**Transverse speed of sound, elastic constant C33 and Young's modulus of crystals of space group P-3m1**

We calculated the transverse speed of sound, elastic constant C33 and Young's modulus of 9 crystals of space group P-3m1 with PBEsol, using VASP. The results are shown in the table below. The mean atomic mass is not a result of the calculations. It follows directly from the chemical formula.

```
crystal     transverse speed of sound (km/s)  C33 (GPa)  Young's modulus (GPa)  mean atomic mass (u)
Ti2O3                                    2.9         24                  92.81                  28.7
SrIn2H2                                  2.3         47                  70.57                  63.9
Sn3TeSe2                                 2.2         75                  76.96                 106.9
Gd2O3                                    2.4        170                 131.72                  72.5
Sr3ZrTi2O9                               4.5        292                 262.40                  39.6
Nb4Si2CN                                 3.9        326                 271.26                  56.7
PdRu                                     2.8        430                 252.67                 103.7
Zr2HfN3                                  4.2        442                 412.97                  67.2
SiC5                                     9.4        889                 686.56                  14.7
```

Among these crystals, the elastic constant C33 is highest for SiC5, where it reaches 889 GPa. It is lowest for Ti2O3, at 24 GPa. The Young's modulus and the elastic constant C33 tend to go together here. In most cases, a crystal whose Young's modulus is higher also has an elastic constant C33 that is higher, although there can be exceptions. One exception is given by Ti2O3 and SrIn2H2, with values of Young's modulus of 92.81 GPa and 70.57 GPa and values of elastic constant C33 of 24 GPa and 47 GPa. Here the crystal with the higher Young's modulus, Ti2O3, has the lower elastic constant C33.